We calculated the effective hole mass and band gap of 6 crystals of two elements with LDA, using FLEUR MaX-R8.1. The table shows the results. All structures used here had first been relaxed with PBE+D3(BJ). The mean atomic mass in the table is not a calculated result but follows directly from the formula.

```
crystal  structure  hole mass (mₑ)  mean atomic mass (u)  band gap (eV)
PbI2     CdI2 type             0.7                 153.7          1.999
CdI2     CdI2 type             0.7                 122.1          2.092
WSe2      P6_3/mmc             0.8                 113.9          0.812
WS2       P6_3/mmc             0.6                  82.7          0.802
ScCl3          R-3             1.6                  37.8          3.511
SiS2          Ibam             1.4                  30.7          2.413
```

As a tendency, the band gap increases with the effective hole mass, so crystals with a larger effective hole mass mostly show a larger band gap. Compared with CdI2, WSe2 has a larger effective hole mass (0.8 mₑ against 0.7 mₑ) but a smaller band gap (0.812 eV against 2.092 eV), which runs against the trend. Among these crystals, the band gap is largest for ScCl3 (3.511 eV) and smallest for WS2 (0.802 eV).